The table below lists the Young's modulus, longitudinal speed of sound and elastic constant C11 of 13 crystals with the rock-salt structure, all calculated with LAK in VASP.

```
crystal,Young's modulus (GPa),longitudinal speed of sound (km/s),C11 (GPa)
TiN,458.48,10.01,581
MgO,327.40,9.94,316
NiO,287.11,7.62,425
GaN,285.99,6.83,280
TaC,555.48,6.70,730
ZnO,199.60,6.59,268
HfC,471.28,6.42,527
HfN,407.37,6.02,593
TaN,284.48,5.65,709
LaP,117.78,5.32,159
NaCl,53.66,5.29,63
NaBr,55.24,4.47,75
LiBr,43.90,3.89,46
```

If you sort by longitudinal speed of sound, you will see the Young's modulus climb along with it for most of the crystals, though not for every one. Take NiO (longitudinal speed of sound 7.62 km/s, Young's modulus 287.11 GPa) and HfC (longitudinal speed of sound 6.42 km/s, Young's modulus 471.28 GPa). The first has the higher longitudinal speed of sound, but its Young's modulus is lower, which goes against the trend. A further exception comes from comparing MgO with TaC. For longitudinal speed of sound, MgO reaches 9.94 km/s and TaC reaches 6.70 km/s, so the longitudinal speed of sound of MgO is higher. Even so, the Young's modulus of MgO (327.40 GPa) is lower than that of TaC (555.48 GPa). TaC and ZnO have nearly the same longitudinal speed of sound, 6.70 km/s and 6.59 km/s, but clearly different values of the Young's modulus, 555.48 GPa and 199.60 GPa.